### A table of mean nearest-neighbour distance and density of states near the Fermi level for crystals of space group P6_3/mmc

The table lists the mean nearest-neighbour distance and density of states near the Fermi level of 16 crystals of space group P6_3/mmc. All values were calculated with r2SCAN in VASP 6.6.1.

| crystal | mean nearest-neighbour distance (Å) | DOS within 0.2 eV of the Fermi level (states/eV per atom) |
|---|---|---|
| KS | 3.1470 | 3.4 |
| Sc2In | 2.9901 | 1.4 |
| Sc2Ga | 2.8689 | 1.3 |
| Sc2Al | 2.9111 | 1.2 |
| TaSn | 2.7390 | 1.1 |
| InCo2 | 2.5535 | 0.9 |
| LaAlAu | 2.8726 | 0.9 |
| Cr2AlSi | 2.5317 | 0.9 |
| V3Ge | 2.5935 | 0.8 |
| TiAs | 2.5614 | 0.5 |
| ReP2 | 2.3910 | 0.4 |
| Nb2SiAs | 2.5516 | 0.4 |
| NbMoN2 | 2.1770 | 0.3 |
| Zr2SeC | 2.4556 | 0.2 |
| MgVN2 | 2.0700 | 0.2 |
| ScSb | 2.8918 | 0.1 |

The mean nearest-neighbour distance is largest for KS, at 3.1470 Å, and smallest for MgVN2, at 2.0700 Å. Crystals with a larger mean nearest-neighbour distance tend to have a higher density of states near the Fermi level. An exception is ScSb. Its mean nearest-neighbour distance of 2.8918 Å is larger than the 2.5317 Å of Cr2AlSi. Its density of states near the Fermi level of 0.1 states/eV per atom is lower than the 0.9 states/eV per atom of Cr2AlSi. Along Sc2Al 2.9111 Å, Sc2Ga 2.8689 Å, Sc2In 2.9901 Å, the mean nearest-neighbour distance changes direction. The series differs in one element, which moves down its group.